## Results for crystals of space group R-3c: band gaps

Calculations with r2SCAN, carried out in VASP, provided the band gaps of the 11 crystals of space group R-3c given in the table. Structural relaxation was carried out with PBE before the calculations reported here. The mean atomic mass is given for reference and is derived from the chemical formula alone.

```
crystal  mean atomic mass (u)  band gap (eV)
CaCO3                   20.02          5.660
AlGaO3                  28.94          3.490
KBiO3                   59.21          0.149
V2O3                    29.98          0.000
InBO3                   34.73          3.322
ZnCO3                   25.08          4.198
ScTiO3                  28.16          0.000
AlBO3                   17.16          6.761
NiCO3                   23.74          2.386
Fe2O3                   31.94          0.000
GaBO3                   25.71          4.522
```

A monotonic decrease of the band gap is found down the group in the series AlBO3 6.761 eV, GaBO3 4.522 eV, InBO3 3.322 eV. The mean atomic masses and band gaps in the table are broadly anticorrelated: crystals with a higher mean atomic mass mostly show a smaller band gap. An exception to this trend is InBO3: its mean atomic mass is higher than that of ScTiO3 (34.73 u vs 28.16 u), yet its band gap is larger (3.322 eV vs 0.000 eV). The 3 crystals that contain boron have a mean band gap of 4.868 eV, whereas the mean for the remaining crystals is 1.985 eV.